Below we give the mean nearest-neighbour distance, formation energy and lattice parameter b for 12 crystals of space group P2/m that contain tellurium, as calculated with LDA in SIESTA 5.4.2. Unlike the other columns, the mean atomic mass is not a calculated result. It follows from the formula alone.

\begin{tabular}{lrrrr}
\hline
crystal & mean atomic mass (u) & mean nearest-neighbour distance (Å) & formation energy (eV/atom) & b (Å) \\
\hline
RuMoTe2Se2 & 101.7 & 2.5477 & -0.2011 & 3.5914 \\
NbCrTe4 & 109.2 & 2.6926 & -0.2170 & 3.6780 \\
ZrTiTe2Se2 & 92.0 & 2.6507 & -1.0487 & 3.6790 \\
Pt2TeSe3 & 125.8 & 2.5552 & -0.2982 & 3.8272 \\
ZrTiSn2Te8 & 116.4 & 2.8277 & -0.4323 & 3.8436 \\
HfPtTe4 & 147.3 & 2.7524 & -0.4498 & 3.9653 \\
ScSbTeSe2 & 90.5 & 2.7349 & -0.8651 & 3.9890 \\
SbAsTeSe2 & 96.4 & 2.7789 & -0.1233 & 4.0205 \\
ScSbTe3 & 109.9 & 2.8976 & -0.6648 & 4.1304 \\
InSbTe3 & 123.9 & 2.9760 & -0.1974 & 4.2577 \\
Bi4Te3Se3 & 145.6 & 2.9711 & -0.3137 & 4.2719 \\
LiInBi4Sb4Te14 & 134.6 & 2.9973 & -0.2364 & 4.3124 \\
\hline
\end{tabular}

The lattice parameter b and the mean nearest-neighbour distance follow a common trend: where the lattice parameter b is larger, the mean nearest-neighbour distance is usually larger too. Compared with NbCrTe4, Pt2TeSe3 has a larger lattice parameter b (3.8272 Å against 3.6780 Å), yet a smaller mean nearest-neighbour distance (2.5552 Å against 2.6926 Å), contrary to the trend. With 4.3124 Å, LiInBi4Sb4Te14 reaches the largest lattice parameter b of the set. RuMoTe2Se2 marks the other end with 3.5914 Å.